**Computed values of surface energy, ionisation energy and minimum direct gap for films with (100) faces**

Listed below are the calculated surface energy, ionisation energy and minimum direct gap of 15 films with (100) faces. All values come from r2SCAN calculations carried out in VASP 6.6.1.

```
crystal           crystal structure    film  surface energy (J/m²)  ionisation energy (eV)  minimum direct gap (eV)
TiWO5(100)                   Pmn2_1   3.8 Å                  0.562                     7.2                      3.1
Al2InP3(100)                   Imm2   7.9 Å                  0.906                     5.9                      2.1
AlGa2N3(100)                   Imm2   6.3 Å                  2.191                     5.9                      2.4
GaIn3Te4(100)                 I-42m   8.3 Å                  0.159                     5.3                      0.9
Al4GaSb5(100)                  Imm2   8.7 Å                  0.631                     5.0                      1.0
ZrO2(100)                  P4_2/nmc   3.6 Å                  1.042                     6.4                      4.1
Li2MgZrO4(100)                I-4m2   6.3 Å                  1.092                     5.3                      3.4
CaCu2O3(100)                   Pmmn   8.1 Å                  0.673                     4.3                      0.5
Ga5As4P(100)                   Imm2   4.0 Å                  0.597                     5.5                      2.0
SrHBr(100)                   P4/nmm  12.5 Å                  0.505                     5.5                      4.3
SnSiO4(100)                 P-42_1m   9.1 Å                  1.101                     7.7                      2.7
CdBiS2Br(100)                  C2/m  13.3 Å                  0.380                     5.4                      1.2
Al2Ga3Sb4As(100)               Imm2   6.4 Å                  0.646                     4.9                      0.5
HfO2(100)                  P4_2/nmc   5.3 Å                  2.039                     4.9                      3.1
YSc4N5(100)                    I4/m  14.4 Å                  1.729                     3.6                      1.0
```

There is no clear tendency linking the surface energy to the minimum direct gap here.